Films that contain antimony and their calculated surface energy, ionisation energy and electron affinity

The following table gives calculated values of surface energy, ionisation energy and electron affinity for 10 films that contain antimony. The calculations were carried out in VASP at the PBE level.

```json
[
  {"crystal": "In3SbAsP(100)", "crystal structure": "Imm2", "film": "6.6 Å", "surface energy (J/m²)": 0.46, "ionisation energy (eV)": 4.67, "electron affinity (eV)": 4.41},
  {"crystal": "Al2GaIn2Sb5(11-20)", "crystal structure": "R3m", "film": "9.0 Å", "surface energy (J/m²)": 0.41, "ionisation energy (eV)": 4.69, "electron affinity (eV)": 3.90},
  {"crystal": "In3Sb2P(100)", "crystal structure": "I-4m2", "film": "4.5 Å", "surface energy (J/m²)": 0.32, "ionisation energy (eV)": 4.73, "electron affinity (eV)": 4.01},
  {"crystal": "AlGaInBSb4(010)", "crystal structure": "Cm", "film": "8.5 Å", "surface energy (J/m²)": 0.26, "ionisation energy (eV)": 4.78, "electron affinity (eV)": 4.00},
  {"crystal": "Al3Sb2As(11-20)", "crystal structure": "P3m1", "film": "6.4 Å", "surface energy (J/m²)": 0.57, "ionisation energy (eV)": 5.05, "electron affinity (eV)": 4.89},
  {"crystal": "AlGaSbAs(11-20)", "crystal structure": "P3m1", "film": "6.3 Å", "surface energy (J/m²)": 0.46, "ionisation energy (eV)": 5.05, "electron affinity (eV)": 4.42},
  {"crystal": "Al2Ga2Sb3As(11-20)", "crystal structure": "R3m", "film": "4.3 Å", "surface energy (J/m²)": 0.39, "ionisation energy (eV)": 5.08, "electron affinity (eV)": 3.72},
  {"crystal": "Al4SbAs3(010)", "crystal structure": "Cm", "film": "10.4 Å", "surface energy (J/m²)": 0.62, "ionisation energy (eV)": 5.15, "electron affinity (eV)": 4.45},
  {"crystal": "Al5SbAs3P(11-20)", "crystal structure": "R3m", "film": "4.1 Å", "surface energy (J/m²)": 0.51, "ionisation energy (eV)": 5.58, "electron affinity (eV)": 3.70},
  {"crystal": "BiSbO4(010)", "crystal structure": "Cmmm", "film": "11.2 Å", "surface energy (J/m²)": 0.37, "ionisation energy (eV)": 5.99, "electron affinity (eV)": 5.16}
]
```

The calculated surface energy reaches its largest value for Al4SbAs3(010), namely 0.62 J/m², and its smallest for AlGaInBSb4(010), namely 0.26 J/m². In the present set, the ionisation energy varies without any clear dependence on the surface energy. For the 6 crystals that contain arsenic, the mean surface energy is 0.50 J/m², and for all other crystals in the table it is 0.34 J/m².